This log entry collects the formation energy, density and mean nearest-neighbour distance of 7 crystals of space group C2/m, calculated at the optB88-vdW level in VASP. The column for mean atomic mass is fixed by each formula and was not calculated.

```
crystal  formation energy (eV/atom)  density (g/cm³)  mean nearest-neighbour distance (Å)  mean atomic mass (u)
ReW7                         0.0196            19.21                               2.7373                 184.1
TaNbW2                      -0.0562            15.72                               2.8007                 160.4
MgBi2O6                     -1.3219             7.09                               2.0438                  59.8
MgSb2O6                     -1.8120             5.33                               1.9568                  40.4
Al3Cu                       -0.0589             3.94                               2.6758                  36.1
MgAs2O6                     -1.6331             4.00                               1.7533                  30.0
MgP2O6                      -2.3692             3.00                               1.5881                  20.2
```

On the whole, mean nearest-neighbour distance and formation energy rise together. Where the mean nearest-neighbour distance is larger, the formation energy is mostly higher too. Not every pair follows the tendency. The mean nearest-neighbour distance of TaNbW2 is larger than that of ReW7 (2.8007 Å versus 2.7373 Å), while its formation energy of -0.0562 eV/atom is lower than the 0.0196 eV/atom of ReW7. As the varied element moves down its group (MgP2O6 -2.3692 eV/atom, MgAs2O6 -1.6331 eV/atom, MgSb2O6 -1.8120 eV/atom, MgBi2O6 -1.3219 eV/atom), the formation energy changes direction along the way. Of all entries, ReW7 comes out with the highest formation energy (0.0196 eV/atom) and MgP2O6 with the lowest formation energy (-2.3692 eV/atom).